## Table of volume per atom and density of states near the Fermi level for crystals that contain selenium

Using GPAW 26.7.0 at the PBEsol level, we calculated the volume per atom and density of states near the Fermi level of 17 crystals that contain selenium. The results are tabulated below.

```
crystal,volume per atom (Å³),DOS within 0.2 eV of the Fermi level (states/eV per atom)
HfSnSe4 (Cmmm),26.287,0.183
InAuSe2 (P3m1),27.579,0.184
Zn2SnTe2Se (P-3m1),23.450,0.198
RbSr3AsSe2 (P4/mmm),35.741,0.247
TaSbSe4 (Cmmm),26.280,0.273
CsLaZr2Se6 (P-6m2),26.351,0.289
BaPd2SeC (P4mm),18.828,0.360
InAuTeSe (P4mm),23.783,0.419
AgSe3 (P4/mmm),21.271,0.427
PtSe (NiAs type),18.320,0.549
PtGe4Te3Se2 (Cm),22.632,0.584
Co3Si2SeS (R3m),12.844,0.637
Cu4TeSeS2 (P-6m2),16.250,0.680
NiSe (rock salt),14.723,0.717
HfMoSe4 (Cmmm),23.005,0.757
VSe2 (rutile),19.655,0.863
Ti2Se2O (P-6m2),16.717,0.981
```

The density of states near the Fermi level and the volume per atom broadly move in opposite directions: crystals with a higher density of states near the Fermi level mostly show a smaller volume per atom. For HfMoSe4 and PtSe the pattern is reversed: HfMoSe4 has the higher density of states near the Fermi level (0.757 states/eV per atom vs 0.549 states/eV per atom) but the larger volume per atom (23.005 Å³ vs 18.320 Å³). In terms of volume per atom, the extremes are RbSr3AsSe2 (35.741 Å³) and Co3Si2SeS (12.844 Å³).